The table lists the band gap and effective electron mass of 12 crystals that contain oxygen, as calculated with EV93 in VASP. Before these calculations, the structures were relaxed with r2SCAN. The mean atomic mass is not a result of the calculations, but follows directly from the formula.

```
crystal               band gap (eV)  electron mass (mₑ)  mean atomic mass (u)
Ga2CuAgO4 (P-6m2)              0.47               0.437                    47
Ca4Bi2O (I4/mmm)               0.89               0.218                    85
Ca8Bi3AsO2 (Amm2)              1.06               0.242                    75
SeO3 (R-3c)                    1.08               0.485                    32
WO3 (R-3c)                     1.24               0.298                    58
WSe3O12 (R-3)                  1.33               0.571                    38
WSeO6 (R-3)                    1.65               0.872                    45
Zn2GaIn3O8 (R-3m)              1.94               0.225                    48
Y2CuAgO4 (P-6m2)               2.34               0.863                    52
Ba2SrCaNb2O9 (P-3m1)           3.16               0.967                    49
SrCa3Nb2O9 (P-3m1)             3.33               0.926                    36
BaSrCa2Nb2O9 (P-3m1)           3.39               0.983                    42
```

The effective electron mass ranges from 0.218 mₑ for Ca4Bi2O to 0.983 mₑ for BaSrCa2Nb2O9. In most cases, the crystals with a larger effective electron mass are also those with a larger band gap. The tendency does not hold for every pair. For SeO3, the effective electron mass is larger than for Zn2GaIn3O8 (0.485 mₑ and 0.225 mₑ), but the band gap is smaller (1.08 eV and 1.94 eV). Averaged over the 3 crystals that contain niobium, the effective electron mass is 0.959 mₑ. For the remaining crystals the mean is 0.468 mₑ.